### Calculated Young's modulus and elastic constant C33 of crystals of space group I-4

For each of 8 crystals of space group I-4, Young's modulus and elastic constant C33 are given. These were obtained with PET-OMat-S+D3(BJ), run in UPET.

| crystal | Young's modulus (GPa) | C33 (GPa) |
|---|---|---|
| Mg2SiSnN4 | 197.05 | 182 |
| YGa2InN4 | 135.35 | 157 |
| Ga5Sb4As | 77.95 | 81 |
| ZnAl2Se4 | 69.87 | 71 |
| LiGeBS4 | 59.31 | 64 |
| ZnAgPS4 | 37.56 | 54 |
| ZnAlInSe4 | 56.01 | 53 |
| Hg5Te4Se | 35.87 | 50 |

Mg2SiSnN4 has the highest Young's modulus in the table, at 197.05 GPa. Hg5Te4Se has the lowest, at 35.87 GPa. A higher Young's modulus mostly goes with a higher elastic constant C33 here. Compare ZnAlInSe4 (Young's modulus 56.01 GPa, elastic constant C33 53 GPa) with ZnAgPS4 (Young's modulus 37.56 GPa, elastic constant C33 54 GPa). ZnAlInSe4 has the higher Young's modulus, yet the lower elastic constant C33. Averaged over the 3 crystals that contain selenium, the Young's modulus is 53.92 GPa. Over the remaining crystals it is 101.44 GPa.